Calculations with rSCAN in VASP 6.6.1 were carried out for 20 crystals that contain ruthenium, and the resulting Fermi velocity and mean nearest-neighbour distance are tabulated below. It should be kept in mind that the mean atomic mass depends only on the formula and is not a computed result.

| crystal | structure | mean Fermi velocity (×10⁵ m/s) | mean nearest-neighbour distance (Å) | mean atomic mass (u) |
|---|---|---|---|---|
| RuSi2 | fluorite | 6.1 | 2.441 | 52.4 |
| VRuSi | half-Heusler | 2.4 | 2.461 | 60.0 |
| AlRu | CsCl type | 5.9 | 2.581 | 64.0 |
| Ru2N | R-3m | 4.4 | 2.120 | 72.0 |
| TiRu | CsCl type | 7.0 | 2.655 | 74.5 |
| VRu | CsCl type | 3.1 | 2.587 | 76.0 |
| HfRuN2 | P-6m2 | 2.9 | 2.213 | 76.9 |
| NiRu | P4/mmm | 4.1 | 2.572 | 79.9 |
| NbCoRu2 | P4/mmm | 4.2 | 2.683 | 88.5 |
| TiRuSb | half-Heusler | 2.4 | 2.651 | 90.2 |
| ZrRu | CsCl type | 6.7 | 2.822 | 96.1 |
| NbRu | P4/mmm | 4.8 | 2.741 | 97.0 |
| TiNiRuW | F-43m | 2.3 | 2.627 | 97.9 |
| TaCoRu2 | P4/mmm | 4.1 | 2.680 | 110.5 |
| CoRu2W | P4/mmm | 4.2 | 2.643 | 111.2 |
| TaNbRu2 | P4/mmm | 4.2 | 2.709 | 119.0 |
| PtRu3 | Cu3Au type | 6.2 | 2.700 | 124.6 |
| CuPtIrRu | P4mm | 4.9 | 2.639 | 138.0 |
| HfRu | CsCl type | 7.7 | 2.791 | 139.8 |
| TaRu | CsCl type | 3.4 | 2.733 | 141.0 |

Of the crystals listed, ZrRu has the largest mean nearest-neighbour distance (2.822 Å), while Ru2N has the smallest mean nearest-neighbour distance (2.120 Å). The mean atomic mass and the mean nearest-neighbour distance are seen to rise together in most cases, so that crystals with a higher mean atomic mass tend to show a larger mean nearest-neighbour distance. If CuPtIrRu is compared with ZrRu, the tendency is seen to be reversed. The mean atomic mass of CuPtIrRu (138.0 u) is higher than that of ZrRu (96.1 u), whereas its mean nearest-neighbour distance (2.639 Å) is smaller than that of ZrRu (2.822 Å). The series TiRu 2.655 Å, ZrRu 2.822 Å, HfRu 2.791 Å may be considered. A single element is replaced by the next one down its group each time, yet no steady trend in mean nearest-neighbour distance is found.